## Results for crystals of space group P-6m2, volume per atom and minimum optical phonon frequency

Below are 12 crystals of space group P-6m2 with their volume per atom and minimum optical phonon frequency. The values were calculated with PET-OMat-S, using UPET. The mean atomic mass is not an output of the calculations but is fixed by the formula.

```
crystal    volume per atom (Å³)  mean atomic mass (u)  min. optical phonon at Γ (cm⁻¹)
VMoB4                       8.8                  31.7                           131.96
TaNb4C2N3                  11.3                  61.9                            83.56
Li2VZnO4                   10.7                  24.3                            61.94
Sc2BeP2S                   21.3                  32.2                            47.37
SrPtSb                     27.5                 134.8                            42.12
AlCd3                      21.5                  91.1                            17.15
Zn3InAs2P                  21.5                  70.3                           -27.61
InAgAu3Bi                  21.4                 170.4                           -28.45
InCuAu                     17.9                 125.1                           -38.64
BaSrMn2O6                  13.8                  43.1                           -64.90
Sc2MoN2O2                  12.4                  35.1                          -141.56
Ag2GePbO4                  16.6                  69.9                          -154.47
```

There is a tendency for the volume per atom to be larger in crystals whose mean atomic mass is higher. TaNb4C2N3 and Sc2BeP2S go against this. The mean atomic mass of TaNb4C2N3 is higher (61.9 u against 32.2 u), but its volume per atom is smaller (11.3 Å³ against 21.3 Å³). The mean volume per atom is 13.4 Å³ for the 4 crystals that contain oxygen and 18.9 Å³ for the remainder.

A negative entry among the phonon frequencies is how the table marks an imaginary frequency, and it means the structure is not stable as given. Whether each of these crystals can actually be made is not something these calculations show. Some are known only on paper.